The bulk modulus, band gap and mean nearest-neighbour distance in this table were calculated for 8 crystals of two elements with revPBE+D3(BJ). The calculations were run in GPAW. The mean atomic mass is included for comparison. It follows from the formula and was not calculated.

| crystal | structure | bulk modulus (GPa) | band gap (eV) | mean nearest-neighbour distance (Å) | mean atomic mass (u) |
|---|---|---|---|---|---|
| ZnTe | zinc blende | 51.59 | 1.50 | 2.62 | 96.5 |
| LaHg | CsCl type | 54.18 | 0.00 | 3.34 | 169.8 |
| InAs | rock salt | 73.92 | 0.00 | 2.81 | 94.9 |
| GaAs | rock salt | 87.58 | 0.00 | 2.64 | 72.3 |
| GaP | wurtzite | 88.62 | 1.47 | 2.36 | 50.3 |
| AlCu | P4/mmm | 132.28 | 0.00 | 2.54 | 45.3 |
| ZnO | zinc blende | 133.58 | 0.71 | 1.99 | 40.7 |
| BP | wurtzite | 175.57 | 0.91 | 1.94 | 20.9 |

The bulk modulus and the mean atomic mass tend to move in opposite directions: a higher bulk modulus usually comes with a lower mean atomic mass. Not every pair follows the pattern. For LaHg and ZnTe, the bulk moduli are 54.18 GPa and 51.59 GPa, so LaHg has the higher bulk modulus, yet the mean atomic masses are 169.8 u and 96.5 u, and the mean atomic mass of LaHg is the higher one. The bulk modulus is highest for BP and lowest for ZnTe, with values of 175.57 GPa and 51.59 GPa.